We calculate the minimum direct gaps of 11 crystals of two elements with r2SCAN+D3(BJ), using GPAW, and collect the results in the table below. All calculations use geometries relaxed beforehand with r2SCAN. Unlike the other columns, the mean atomic mass comes from the chemical formula, not from a calculation.

| crystal | structure | mean atomic mass (u) | minimum direct gap (eV) |
|---|---|---|---|
| Au2O | Pn-3m | 136.65 | 0.244 |
| Ca2Pb | antifluorite | 95.79 | 1.020 |
| Ag2O | Pn-3m | 77.25 | 0.241 |
| SiSn | P-6m2 | 73.40 | 0.404 |
| ZnSe | zinc blende | 72.18 | 1.876 |
| AlAs | P4_2/mnm | 50.95 | 1.994 |
| Cu2O | Pn-3m | 47.70 | 0.782 |
| GaN | zinc blende | 41.87 | 2.300 |
| GeO2 | Fd-3m | 34.88 | 3.623 |
| CO2 | I-42d | 14.67 | 8.907 |
| NaH | rock salt | 12.00 | 5.274 |

The minimum direct gap and the mean atomic mass mostly move in opposite directions: where the minimum direct gap is larger, the mean atomic mass is usually lower. The tendency breaks for Ca2Pb and SiSn. With 1.020 eV against 0.404 eV, the minimum direct gap of Ca2Pb is larger, yet its mean atomic mass (95.79 u) is higher than that of SiSn (73.40 u). The series Cu2O 0.782 eV, Ag2O 0.241 eV, Au2O 0.244 eV replaces one element by the next one down its group. The minimum direct gap does not move in one direction throughout.